Using the unnamed code, the change in volume per atom and gap between filled and empty levels were calculated at the HISS level for 8 germanium-doped crystals, and the values are summarised in the following table.

| crystal | crystal structure | defect | change in volume (%) | gap between filled and empty levels (eV) |
|---|---|---|---|---|
| SiO2 | I-42d | Ge-doped, cell of 24 atoms | 2.7 | 2.428 |
| Cu2ZnSnS4 | I-42m | Ge-doped, cell of 32 atoms | 2.3 | 1.077 |
| MgSnAsP | I2_12_12_1 | Ge-doped, cell of 32 atoms | 0.5 | 0.854 |
| Mg2C | antifluorite | Ge-doped, cell of 48 atoms | -0.5 | 0.000 |
| In4CdP4S | R3m | Ge-doped, cell of 40 atoms | -0.5 | 0.000 |
| Mg2InPN4 | Pmn2_1 | Ge-doped, cell of 64 atoms | -0.6 | 1.230 |
| SnPb3Se4 | Pmn2_1 | Ge-doped, cell of 32 atoms | -0.6 | 0.300 |
| In2Si2O7 | C2/m | Ge-doped, cell of 33 atoms | -1.0 | 1.814 |

The data show no consistent trend linking the change in volume per atom to the gap between filled and empty levels.